**Table of minimum optical phonon frequency and maximum zone-centre phonon frequency without LO shift for crystals of space group P3m1**

The table below lists the minimum optical phonon frequency and maximum zone-centre phonon frequency without LO shift of 20 crystals of space group P3m1, as calculated with PBE in GPAW. The mean atomic mass is included for reference. It is derived from the formula, not from the calculations.

```
crystal     mean atomic mass (u)  min. optical phonon at Γ (cm⁻¹)  max. phonon at Γ, no LO shift (cm⁻¹)
BaCd2BiSb                  138.6                            33.72                                 116.0
AlGaBiSb                   106.9                            34.37                                 298.3
Cd2AsI                     106.7                            31.20                                 199.4
Ga2BiAs                    105.8                            33.67                                 233.0
LaAgTeO                     97.6                            47.58                                 316.5
CdHgS2                      94.3                            32.81                                 275.0
Zn3HgSe4                    89.1                            25.58                                 222.4
MgPbSeS                     85.6                            54.43                                 246.1
AlBiAsP                     85.5                            41.94                                 435.8
AlBBiAs                     80.4                            59.19                                 570.1
Cd3SeS2                     80.1                            34.34                                 277.9
Al3BiSbP                    73.8                            38.24                                 403.9
AlGa3SbAs3                  72.8                            40.23                                 325.4
BeCd3Se2S2                  71.0                            33.67                                 504.1
AlInAsP                     61.9                            67.55                                 365.4
NbSiC2                      36.3                           147.24                                 699.8
AlGaPN                      35.4                           119.31                                 546.0
AlAsN2                      32.5                           107.73                                 839.2
GaAlN2                      31.2                           179.99                                 697.8
MoSi3C4                     28.5                           115.00                                 818.1
```

In general, a higher minimum optical phonon frequency goes together with a higher maximum zone-centre phonon frequency without LO shift. Compare MgPbSeS with BeCd3Se2S2. The minimum optical phonon frequency is higher for MgPbSeS (54.43 cm⁻¹, against 33.67 cm⁻¹), while the maximum zone-centre phonon frequency without LO shift of MgPbSeS is lower (246.1 cm⁻¹, against 504.1 cm⁻¹).

Although the minimum optical phonon frequency is almost equal for BaCd2BiSb (33.72 cm⁻¹) and BeCd3Se2S2 (33.67 cm⁻¹), the maximum zone-centre phonon frequency without LO shift differs markedly, at 116.0 cm⁻¹ against 504.1 cm⁻¹. For the 3 crystals that contain nitrogen, the minimum optical phonon frequency averages 135.68 cm⁻¹, against 51.22 cm⁻¹ for the other crystals.

Whether all of these crystals can actually be made is not shown by calculations of this kind, and some of them exist only on paper.